### Table of density of states near the Fermi level, formation energy and volume per atom: crystals that contain silver

For 17 crystals that contain silver, the density of states near the Fermi level, formation energy and volume per atom below were computed with PBE using VASP 6.6.1. Unlike the other columns, the mean atomic mass is fixed by the formula.

```json
[
  {"crystal": "Co2NiAg", "structure": "P4mm", "mean atomic mass (u)": 71.11, "DOS within 0.2 eV of the Fermi level (states/eV per atom)": 1.043, "formation energy (eV/atom)": 0.19, "volume per atom (Å³)": 12.634},
  {"crystal": "AgMo", "structure": "P4/nmm", "mean atomic mass (u)": 101.91, "DOS within 0.2 eV of the Fermi level (states/eV per atom)": 0.860, "formation energy (eV/atom)": 0.42, "volume per atom (Å³)": 17.125},
  {"crystal": "AgOsS3", "structure": "R3c", "mean atomic mass (u)": 78.86, "DOS within 0.2 eV of the Fermi level (states/eV per atom)": 0.697, "formation energy (eV/atom)": 0.06, "volume per atom (Å³)": 18.206},
  {"crystal": "CoAgSnSb", "structure": "Pmn2_1", "mean atomic mass (u)": 101.82, "DOS within 0.2 eV of the Fermi level (states/eV per atom)": 0.622, "formation energy (eV/atom)": 0.12, "volume per atom (Å³)": 19.731},
  {"crystal": "AlCoAgAs", "structure": "Pm", "mean atomic mass (u)": 67.18, "DOS within 0.2 eV of the Fermi level (states/eV per atom)": 0.581, "formation energy (eV/atom)": -0.06, "volume per atom (Å³)": 15.630},
  {"crystal": "Ag2AuBi", "structure": "F-43m", "mean atomic mass (u)": 155.42, "DOS within 0.2 eV of the Fermi level (states/eV per atom)": 0.495, "formation energy (eV/atom)": 0.09, "volume per atom (Å³)": 21.235},
  {"crystal": "AgAuBi2", "structure": "Immm", "mean atomic mass (u)": 180.70, "DOS within 0.2 eV of the Fermi level (states/eV per atom)": 0.468, "formation energy (eV/atom)": 0.07, "volume per atom (Å³)": 26.581},
  {"crystal": "Ag3Pt3SnSb", "structure": "Pmm2", "mean atomic mass (u)": 143.66, "DOS within 0.2 eV of the Fermi level (states/eV per atom)": 0.436, "formation energy (eV/atom)": -0.11, "volume per atom (Å³)": 18.191},
  {"crystal": "Li3Ag", "structure": "Fm-3m", "mean atomic mass (u)": 32.17, "DOS within 0.2 eV of the Fermi level (states/eV per atom)": 0.375, "formation energy (eV/atom)": -0.16, "volume per atom (Å³)": 16.742},
  {"crystal": "NiAgPt2Si4", "structure": "Pm", "mean atomic mass (u)": 83.63, "DOS within 0.2 eV of the Fermi level (states/eV per atom)": 0.366, "formation energy (eV/atom)": -0.36, "volume per atom (Å³)": 15.131},
  {"crystal": "ZnGaAgAs2", "structure": "P2/m", "mean atomic mass (u)": 78.56, "DOS within 0.2 eV of the Fermi level (states/eV per atom)": 0.341, "formation energy (eV/atom)": 0.11, "volume per atom (Å³)": 20.307},
  {"crystal": "Li4InAgSn2", "structure": "R-3m", "mean atomic mass (u)": 60.98, "DOS within 0.2 eV of the Fermi level (states/eV per atom)": 0.334, "formation energy (eV/atom)": -0.32, "volume per atom (Å³)": 18.630},
  {"crystal": "Li2AlAg", "structure": "F-43m", "mean atomic mass (u)": 37.18, "DOS within 0.2 eV of the Fermi level (states/eV per atom)": 0.328, "formation energy (eV/atom)": -0.26, "volume per atom (Å³)": 15.671},
  {"crystal": "AgAuHg2", "structure": "Heusler", "mean atomic mass (u)": 176.50, "DOS within 0.2 eV of the Fermi level (states/eV per atom)": 0.322, "formation energy (eV/atom)": 0.09, "volume per atom (Å³)": 20.388},
  {"crystal": "Na2Zn2AgAu", "structure": "P-6m2", "mean atomic mass (u)": 80.26, "DOS within 0.2 eV of the Fermi level (states/eV per atom)": 0.322, "formation energy (eV/atom)": -0.12, "volume per atom (Å³)": 19.890},
  {"crystal": "Al2AgPd", "structure": "Heusler", "mean atomic mass (u)": 67.06, "DOS within 0.2 eV of the Fermi level (states/eV per atom)": 0.211, "formation energy (eV/atom)": -0.44, "volume per atom (Å³)": 15.396},
  {"crystal": "YAgPb", "structure": "P-62m", "mean atomic mass (u)": 134.66, "DOS within 0.2 eV of the Fermi level (states/eV per atom)": 0.163, "formation energy (eV/atom)": -0.41, "volume per atom (Å³)": 25.073}
]
```

The formation energy mostly rises with the density of states near the Fermi level: a higher density of states near the Fermi level tends to come with a higher formation energy. The trend fails for Li3Ag against AgAuHg2. With the higher density of states near the Fermi level (0.375 states/eV per atom against 0.322 states/eV per atom), Li3Ag has the lower formation energy (-0.16 eV/atom against 0.09 eV/atom). The same holds for AlCoAgAs relative to ZnGaAgAs2: with 0.581 states/eV per atom against 0.341 states/eV per atom, AlCoAgAs has the higher density of states near the Fermi level, and its formation energy is nevertheless lower, at -0.06 eV/atom against 0.11 eV/atom. The density of states near the Fermi level is highest for Co2NiAg, at 1.043 states/eV per atom, and lowest for YAgPb, at 0.163 states/eV per atom. With PBE, volumes usually come out slightly above measured ones, densities slightly below. Whether every crystal here can be made is not shown by such calculations, and some exist only on paper.